Calculated densities of states near the Fermi level of crystals of four elements

The values in the table below are the densities of states near the Fermi level of 11 crystals of four elements, calculated with PBEsol using Quantum ESPRESSO. The geometries come from an earlier relaxation with PBE, not from these calculations. The mean atomic mass in the table is not a result of the calculations but follows directly from the formula.

```
crystal            DOS within 0.2 eV of the Fermi level (states/eV per atom)  mean atomic mass (u)
MgCu3Se2S2 (P3m1)                                                       0.79                 54.63
BaNi2SiGe (I4mm)                                                        0.59                 71.09
Li2IrOsO6 (R-3)                                                         0.43                 49.23
TaNbMoP3 (R3)                                                           0.42                 77.12
LaFe2SbO6 (R3)                                                          0.41                 46.84
CoNi2RuB4 (Pm)                                                          0.40                 40.08
ZrHf2NbN4 (Pmm2)                                                        0.33                 74.64
HfCu2GeO4 (P-3m1)                                                       0.30                 55.28
HfTiBN (R3m)                                                            0.22                 62.79
CoNiPtSi6 (I4mm)                                                        0.16                 53.47
AlGaAsN (P3m1)                                                          0.14                 46.41
```

The density of states near the Fermi level ranges from 0.14 states/eV per atom for AlGaAsN up to 0.79 states/eV per atom for MgCu3Se2S2. Sorting the table by mean atomic mass does not bring the density of states near the Fermi level into any recognisable order. The 3 crystals that contain nitrogen have a mean density of states near the Fermi level of 0.23 states/eV per atom, while the others average 0.44 states/eV per atom.